# Calculated volume per atom and density of crystals of space group R3m

The following table reports calculated volume per atom and density for 10 crystals of space group R3m, obtained with PBE in VASP. The column for the mean atomic mass contains values derived from the chemical formulae, not from the calculations.

```
crystal      volume per atom (Å³)  density (g/cm³)  mean atomic mass (u)
Si4GeC5                     10.83              3.8                 24.50
NbSi4C5                     11.24              3.9                 26.53
Mg3Zn4Se5S2                 23.91              3.9                 56.67
Al3BSb3As                   25.59              4.3                 66.49
Ga3AlAs4                    23.69              4.7                 66.98
In5Sb2As3                   32.35              5.4                104.24
In4AuSb5                    35.00              6.0                126.50
ZnCuIN                      18.00              6.2                 67.46
NiIrRu2Si8                  14.86              6.3                 56.48
ZnCoTeO                     16.96              6.6                 66.98
```

The volume per atom ranges from 10.83 Å³ for Si4GeC5 to 35.00 Å³ for In4AuSb5. A higher mean atomic mass is, for most of the crystals, accompanied by a larger volume per atom. This trend is not without exceptions. ZnCuIN has a higher mean atomic mass than Al3BSb3As (67.46 u against 66.49 u), yet its volume per atom is smaller (18.00 Å³ against 25.59 Å³). ZnCoTeO and Mg3Zn4Se5S2 provide another counterexample, since ZnCoTeO combines the higher mean atomic mass of the two (66.98 u vs. 56.67 u) with a volume per atom that is smaller than that of Mg3Zn4Se5S2 (16.96 Å³ vs. 23.91 Å³). A mean volume per atom of 30.98 Å³ is found for the 3 crystals that contain antimony, and one of 17.07 Å³ for all others.